VASP 6.6.1 was used to compute the band gaps of 18 crystals that contain sulfur with PBEsol+D3(BJ). The table collects the results. The atom positions and cell shapes come from an earlier relaxation with r2SCAN. No calculation went into the mean atomic mass. The formula determines it.

```
crystal        structure  mean atomic mass (u)  band gap (eV)
CdCu2SnS4          I-42m                    61           0.00
Cu2S            P4_32_12                    53           0.54
GaIn3S6               R3                    61           0.30
MgZn7Se2S6          P3m1                    52           1.49
Al8SiCS2N4          Amm2                    24           0.00
In4TeS3               Pm                    85           1.00
Zn4Cd2Te3S3           Cm                    80           0.45
LaSO                Cmce                    62           1.42
Zn2CdSeS2          I-4m2                    64           1.19
Zn4Cd2Te2SeS3         Cm                    76           0.24
AlGaS3              C2/m                    39           1.51
Cd4TeSeS2           Amm2                    90           0.22
La2SO2             P-3m1                    68           2.93
Zn4Cd2Se3S3           Cm                    68           0.95
In4TeS3             P2_1                    85           1.10
SrAgSF            P4/nmm                    62           1.16
CuPS                Pnma                    42           0.00
Zn2BeSe2S           P3m1                    55           1.83
```

Does the band gap follow the mean atomic mass here? Not in any clear way. The 3 crystals that contain copper have a mean band gap of 0.18 eV. The others average 1.05 eV. Similar mean atomic mass does not mean similar band gap. CdCu2SnS4 and LaSO show this, with a mean atomic mass of 61 u and 62 u but a band gap of 0.00 eV and 1.42 eV.